**Results for point defects in crystals that contain selenium: distance to the site's neighbours, maximum gap near the Fermi level and substitution energy**

The table lists distance to the site's neighbours, maximum gap near the Fermi level and substitution energy for 8 point defects in crystals that contain selenium, calculated with r2SCAN+rVV10 in VASP 6.6.1.

| crystal | crystal structure | defect | mean distance to neighbours (Å) | max. gap near the Fermi level (eV) | substitution energy (eV) |
|---|---|---|---|---|---|
| Ge7SnSe8 | Cm | Cl-doped, cell of 32 atoms | 2.8572 | 0.92 | 0.3 |
| ZrSe2 | CdI2 type | Y-doped, cell of 27 atoms | 2.8126 | 0.65 | -0.1 |
| WSe2 | P6_3/mmc | Hf-doped, cell of 24 atoms | 2.6056 | 0.69 | -1.1 |
| SnSe2 | CdI2 type | W-doped, cell of 27 atoms | 2.5446 | 0.30 | 1.0 |
| SnTeSe | – | Fe-doped, sheet, cell of 24 atoms | 2.5195 | 0.24 | 1.1 |
| InSe | R3m | Ir-doped, cell of 28 atoms | 2.4703 | 0.58 | 3.1 |
| HgSe | P3_221 | Pt-doped, cell of 24 atoms | 2.4687 | 0.45 | 0.9 |
| GeSe | Pnma | O-doped, cell of 32 atoms | 1.9993 | 1.16 | -1.3 |

There is a general tendency for a higher substitution energy to go with a smaller maximum gap near the Fermi level. A departure from this pattern is seen for Ir-doped InSe and W-doped SnSe2. Their substitution energies are 3.1 eV and 1.0 eV, so Ir-doped InSe has the higher substitution energy, but the maximum gaps near the Fermi level are 0.58 eV and 0.30 eV, so the maximum gap near the Fermi level of Ir-doped InSe is larger. In substitution energy, the table spans from O-doped GeSe, at -1.3 eV, up to Ir-doped InSe, at 3.1 eV. Only neutral defects are considered, and their energies are defined for exchange of atoms with the pure elements.